Data on crystals of space group P2/m: density and volume per atom

The table below lists the density and volume per atom of 10 crystals of space group P2/m, calculated with PET-OMAD-S in UPET. The mean atomic mass is not a result of the calculations but follows directly from the formula.

| crystal | density (g/cm³) | mean atomic mass (u) | volume per atom (Å³) |
|---|---|---|---|
| LaAlAu3Sn | 11.61 | 146 | 20.9 |
| NbW2Mo | 14.44 | 139 | 16.0 |
| BaZrAl4Ge4 | 4.91 | 63 | 21.2 |
| Al2InNi | 5.78 | 57 | 16.3 |
| BaSrSi4 | 3.95 | 56 | 23.7 |
| Mg2ZnCd3S6 | 4.82 | 54 | 18.5 |
| HfTi7N8 | 6.79 | 39 | 9.6 |
| Sc8AlInN10 | 4.84 | 32 | 11.0 |
| Sc4Al3InN8 | 4.88 | 30 | 10.4 |
| Si3GeO8 | 4.78 | 24 | 8.2 |

The volume per atom ranges from 8.2 Å³ for Si3GeO8 to 23.7 Å³ for BaSrSi4. On the whole, the volume per atom follows the mean atomic mass, with a higher mean atomic mass usually accompanied by a larger volume per atom. Compared with BaSrSi4, NbW2Mo has the higher mean atomic mass (139 u against 56 u), but its volume per atom, 16.0 Å³, is smaller than the 23.7 Å³ of BaSrSi4.